### Effective hole mass and band gap of crystals that contain silicon

This table gathers calculated values of effective hole mass and band gap for 11 crystals that contain silicon. The calculations used GLLB-SC and were run in GPAW 26.7.0. The crystal structures were relaxed beforehand with PBEsol.

\begin{tabular}{lrrr}
\hline
crystal & structure & hole mass (mₑ) & band gap (eV) \\
\hline
Si2Ge3Sn & C222 & 0.107 & 0.63 \\
Si7Ge8Sn & P-4m2 & 0.163 & 0.57 \\
Si5Sn & Imm2 & 0.212 & 0.65 \\
SiGe5Sn3C9 & P31m & 0.316 & 2.16 \\
SiTe2 & I-42d & 0.394 & 1.56 \\
Si4SnC5 & I-4 & 0.496 & 2.86 \\
Si4GeC5 & I-4 & 0.496 & 2.62 \\
Si5SnC6 & Pm & 0.585 & 1.87 \\
Zr3Si3N8 & R-3m & 0.725 & 2.64 \\
TiSi2C3 & P6\_3mc & 0.758 & 2.04 \\
SnSiO4 & Cmmm & 1.619 & 4.49 \\
\hline
\end{tabular}

In this set, the band gap spans 0.57 eV (Si7Ge8Sn) to 4.49 eV (SnSiO4). As a general tendency, the effective hole mass is larger in crystals whose band gap is larger. An exception appears for Si4SnC5 and TiSi2C3, where Si4SnC5 has the larger band gap (2.86 eV against 2.04 eV) but a smaller effective hole mass (0.496 mₑ against 0.758 mₑ). Likewise, SiGe5Sn3C9 combines a larger band gap than Si5SnC6 (2.16 eV compared with 1.87 eV) with an effective hole mass that is smaller (0.316 mₑ compared with 0.585 mₑ).